### Product of resistivity and mean free path, Drude plasma energy and volume per atom of crystals of the Cu3Au type that contain palladium

The table gives calculated product of resistivity and mean free path, Drude plasma energy and volume per atom for 10 crystals of the Cu3Au type that contain palladium. The calculations were done in VASP 6.6.1 at the PBEsol level.

| crystal | resistivity × mean free path (×10⁻¹⁶ Ω m²) | Drude plasma energy (eV) | volume per atom (Å³) |
|---|---|---|---|
| Ni3Pd | 4.300 | 6.999 | 11.5 |
| Pd3Ru | 4.385 | 7.436 | 14.2 |
| NiPd3 | 4.411 | 7.019 | 13.6 |
| CoPd3 | 5.774 | 6.398 | 13.7 |
| AgPd3 | 6.360 | 6.620 | 15.0 |
| AuPd3 | 6.480 | 6.435 | 15.1 |
| LiPd3 | 7.375 | 5.578 | 13.9 |
| MgPd3 | 7.607 | 6.000 | 14.9 |
| Au3Pd | 9.479 | 7.243 | 16.3 |
| LaPd3 | 18.641 | 4.581 | 17.9 |

Of all the crystals in the table, LaPd3 has the largest volume per atom (17.9 Å³) and Ni3Pd the smallest (11.5 Å³). Crystals with a larger volume per atom mostly also have a larger product of resistivity and mean free path. One case that goes against this is Pd3Ru compared with CoPd3. With a volume per atom of 14.2 Å³ against 13.7 Å³, Pd3Ru has the larger volume per atom, but its product of resistivity and mean free path of 4.385 ×10⁻¹⁶ Ω m² is smaller than the 5.774 ×10⁻¹⁶ Ω m² of CoPd3. The same thing happens with AgPd3 and LiPd3. Even though AgPd3 has the larger volume per atom, at 15.0 Å³ versus 13.9 Å³, its product of resistivity and mean free path is smaller: 6.360 ×10⁻¹⁶ Ω m² for AgPd3 and 7.375 ×10⁻¹⁶ Ω m² for LiPd3.